The table below contains 7 crystals that contain scandium, together with their minimum direct gap, mean nearest-neighbour distance and density as calculated in VASP with MS2.

```
crystal,structure,minimum direct gap (eV),mean nearest-neighbour distance (Å),density (g/cm³)
ScIn3N4,Pc,0.82,2.137,6.0
ScInN2,P4/mmm,1.03,2.289,6.5
YSc8InN10,P-1,1.18,2.236,4.9
ScN,P6_3/mmc,1.48,2.155,3.6
YScInN3,Imm2,1.85,2.298,6.2
ScBr3,ReO3 type,2.97,2.640,3.2
ScCl3,ReO3 type,3.77,2.486,2.0
```

The minimum direct gap ranges from 0.82 eV for ScIn3N4 to 3.77 eV for ScCl3. As a general tendency, the minimum direct gap is larger where the mean nearest-neighbour distance is larger. An exception is found in ScInN2 and ScN: although the mean nearest-neighbour distance of ScInN2 is larger (2.289 Å against 2.155 Å), its minimum direct gap is smaller than that of ScN (1.03 eV against 1.48 eV).